Computed band gaps of crystals that contain gallium

The table lists the band gaps of 9 crystals that contain gallium, which we calculate with revTPSS in VASP 6.6.1. The crystal structures stem from an earlier PBEsol relaxation. Unlike the other columns, the mean atomic mass depends only on the formula.

```
crystal             structure  mean atomic mass (u)  band gap (eV)
GaInAs2                   R3m                    84           0.00
GaFe2Co               Heusler                    60           0.00
LiGaSeS                  P2/c                    47           1.04
Y3AlGa3InN8              C222                    46           1.76
Sc3GaIn2N6               P3m1                    43           0.72
YSc2GaN4                   Cm                    38           0.56
ScGaN2                   R-3m                    36           1.45
Al2GaBP3N                Amm2                    30           0.00
AlGaO3       cubic perovskite                    29           0.00
```

Splitting the table, we find a mean band gap of 0.90 eV for the 5 crystals that contain nitrogen and of 0.26 eV for all others. Across the table, the band gap gives no clear guide to the mean atomic mass.